This table reports calculated minimum direct gaps for 14 crystals that contain germanium. The calculations were made with LDA in GPAW. I took the structures from an earlier relaxation with PBEsol. Unlike the other columns, the mean atomic mass was not calculated but derived from the formula of each crystal.

| crystal | structure | minimum direct gap (eV) | mean atomic mass (u) |
|---|---|---|---|
| Zn2SiGeN4 | Pc | 2.83 | 36 |
| HfGeO4 | Cmmm | 1.49 | 53 |
| GeSn2N4 | Pm | 0.41 | 52 |
| In2SiGeO7 | Cm | 2.44 | 40 |
| Cs4ZrGeCl12 | R-3m | 2.41 | 62 |
| GeTeO4 | Cmmm | 1.60 | 44 |
| GeC3O8 | C2 | 4.14 | 20 |
| Tl2Ge2Br3Cl3 | P-4m2 | 0.25 | 90 |
| SiGeO4 | C222_1 | 4.25 | 27 |
| Si5GeN8 | R-3m | 2.33 | 23 |
| GeO2 | P6_222 | 3.17 | 35 |
| GeSn3O8 | P2 | 1.24 | 46 |
| TiGe2O6 | C222 | 4.10 | 32 |
| Sc2SiGeO7 | Cm | 4.53 | 28 |

The table shows a general trend of lower mean atomic masses in crystals with larger minimum direct gaps. Compared with Si5GeN8, GeO2 has a larger minimum direct gap, 3.17 eV against 2.33 eV. Its mean atomic mass, however, is higher: 35 u for GeO2 and 23 u for Si5GeN8. Among these crystals, the minimum direct gap reaches its maximum of 4.53 eV for Sc2SiGeO7 and its minimum of 0.25 eV for Tl2Ge2Br3Cl3.